Computed volume per atom and maximum atomic spin moment of crystals that contain europium

The volume per atom and maximum atomic spin moment of 13 crystals that contain europium were calculated with PBEsol in VASP and are gathered in the table that follows.

```
crystal,structure,volume per atom (Å³),max. spin moment of an atom (μB)
Li2Eu,cubic Laves,26.6,6.74
EuCd,R-3m,29.8,6.71
EuAl9PdRh,P-6m2,18.4,6.62
EuAg3Hg2,Cmmm,21.9,6.60
Eu2TeS,R-3m,27.6,6.57
Eu2CuAgP2,P-6m2,19.7,6.55
Ba3EuSi8,Cmmm,23.4,6.52
SrEuAl6Ru4,P6/mmm,17.6,6.49
SrEuTi2O6,P4/mmm,11.7,6.46
SrEuVO4,I4mm,12.7,6.42
EuPd2Si2,I4/mmm,17.2,6.42
EuScMn4P4,P2/m,15.4,6.35
KEuHfCrO6,F-43m,11.9,6.35
```

The largest volume per atom in the set belongs to EuCd (29.8 Å³), and the smallest belongs to SrEuTi2O6 (11.7 Å³). Sorting the table by volume per atom shows the maximum atomic spin moment changing in the same direction in most cases, if not in all. Not every pair follows it, however. For Ba3EuSi8 the volume per atom is 23.4 Å³ and for EuAl9PdRh it is 18.4 Å³, so Ba3EuSi8 has the larger volume per atom, but its maximum atomic spin moment of 6.52 μB is smaller than the 6.62 μB found for EuAl9PdRh. Averaged over the 3 crystals that contain oxygen, the volume per atom is 12.1 Å³, against 21.8 Å³ for the rest.